The table that follows gives calculated values of shear modulus, longitudinal speed of sound and volume per atom for 21 crystals that contain selenium. All calculations were run in UPET with PET-OMat-S.

| crystal | structure | shear modulus (GPa) | longitudinal speed of sound (km/s) | volume per atom (Å³) |
|---|---|---|---|---|
| Mg5SeS4 | C2/m | 49 | 6.8 | 18.4 |
| Ta2NbVSe8 | P-1 | 48 | 4.1 | 22.2 |
| Fe2TeSe | R-3m | 46 | 4.9 | 16.5 |
| Co2SeS | P-6m2 | 34 | 4.7 | 13.7 |
| AlPbAsSe | P4/mmm | 28 | 3.8 | 24.5 |
| MgCu2SiSe4 | I-42m | 25 | 4.5 | 22.5 |
| GaCdAsSe | R3m | 25 | 4.0 | 26.6 |
| Zn2TeSe | P-4m2 | 23 | 3.9 | 26.5 |
| Mg3Zn3Se4S2 | Pmn2_1 | 22 | 4.7 | 24.0 |
| Mg3Zn2Se2S3 | Cm | 22 | 5.1 | 23.3 |
| BeCd2Te2Se | I-4m2 | 20 | 3.6 | 29.3 |
| InTlCu2Se4 | I-4 | 19 | 3.5 | 26.0 |
| Mg3Zn2Hg3Se8 | Cmm2 | 18 | 3.6 | 27.4 |
| Y2CdSe4 | spinel | 18 | 3.9 | 29.4 |
| MgZn3Cd4Te5Se3 | Pm | 17 | 3.5 | 30.9 |
| Mg2Cd3TeSe4 | Cm | 15 | 3.7 | 30.0 |
| BaLi2SnSe4 | I-42m | 14 | 3.4 | 27.9 |
| Hg2TeSe | P-4m2 | 14 | 2.7 | 33.9 |
| Hg5TeSe2S2 | I-4m2 | 14 | 2.9 | 30.4 |
| Hg6Te3Se2S | P3m1 | 13 | 2.7 | 33.2 |
| HgPbTeSe | P3m1 | 3 | 2.3 | 39.3 |

Where the volume per atom is larger, the shear modulus is usually lower. A comparison of GaCdAsSe with Mg3Zn3Se4S2 runs the other way. With 26.6 Å³ against 24.0 Å³, the volume per atom of GaCdAsSe is larger, while its shear modulus, 25 GPa against 22 GPa, is higher. In the case of MgZn3Cd4Te5Se3 and BaLi2SnSe4, the trend fails as well. With 30.9 Å³, the volume per atom of MgZn3Cd4Te5Se3 is larger than that of BaLi2SnSe4 (27.9 Å³), whereas the shear modulus of MgZn3Cd4Te5Se3, at 17 GPa, is higher than the 14 GPa of BaLi2SnSe4. The shear modulus ranges from 3 GPa for HgPbTeSe to 49 GPa for Mg5SeS4.